# Calculated Fermi velocity and shear modulus for crystals that contain tungsten

For 15 crystals that contain tungsten, the Fermi velocity and shear modulus were calculated with PBEsol using VASP 6.6.1, and the results are collected below.

| crystal | structure | mean Fermi velocity (×10⁵ m/s) | shear modulus (GPa) |
|---|---|---|---|
| Co3W | Cu3Au type | 2.310 | 168 |
| WAs | I4_1md | 4.102 | 87 |
| Ru3W | Pmmm | 4.172 | 169 |
| TiAlIrW | F-43m | 3.230 | 85 |
| HfWC | P3m1 | 2.244 | 116 |
| ZrWN | P3m1 | 6.282 | 125 |
| TiV2W | Heusler | 3.776 | 56 |
| WMoN2 | P3m1 | 3.745 | 77 |
| AgW3 | Immm | 4.140 | 90 |
| Ru3W | Cu3Au type | 5.058 | 188 |
| WMoGe | R3m | 3.401 | 47 |
| TaWN | P3m1 | 6.255 | 105 |
| V2RuW | Heusler | 3.112 | 126 |
| TaNbW2 | Cmm2 | 5.913 | 94 |
| W2SiB | P-6m2 | 3.836 | 88 |

Looking at the shear modulus, WMoGe is at the low end of the table with 47 GPa and Ru3W (Cu3Au type) at the high end with 188 GPa. The shear modulus does not follow the Fermi velocity in any clear way here. Averaged over the 3 crystals that contain ruthenium, the shear modulus is 161 GPa. For the rest it is 95 GPa.